**Results for crystals of space group Pnma: band gap and volume per atom**

Calculations were carried out with VASP 6.6.1 at the AM05 level for 11 crystals of space group Pnma. The band gap and volume per atom obtained are listed below. The mean atomic mass is not a result of the calculations but follows directly from the chemical formula.

| crystal | band gap (eV) | mean atomic mass (u) | volume per atom (Å³) |
|---|---|---|---|
| RhGe | 0.00 | 87.8 | 14.8 |
| SnS | 0.67 | 75.4 | 23.7 |
| CdSeO3 | 0.00 | 47.9 | 11.8 |
| NiSi | 0.00 | 43.4 | 11.7 |
| BaO2 | 3.58 | 56.4 | 16.4 |
| BiSI | 1.82 | 122.6 | 33.1 |
| HfCdO3 | 2.49 | 67.8 | 12.3 |
| PtSi | 0.00 | 111.6 | 14.8 |
| CdSnO3 | 0.88 | 55.8 | 12.2 |
| CsSnBr3 | 2.32 | 98.3 | 38.2 |
| NiGe | 0.00 | 65.7 | 13.1 |

The extremes of the volume per atom are given by CsSnBr3 with 38.2 Å³ at the upper end and by NiSi with 11.7 Å³ at the lower end. Where the volume per atom is larger, the mean atomic mass is mostly higher too.

A departure from this tendency is seen for SnS and PtSi. Although the volume per atom of SnS (23.7 Å³) is larger than that of PtSi (14.8 Å³), its mean atomic mass is lower, at 75.4 u against 111.6 u. A mean volume per atom of 24.7 Å³ is obtained for the 3 crystals that contain tin, compared with 16.0 Å³ for the rest. The band gaps from AM05 are in most cases smaller than those found by measurement.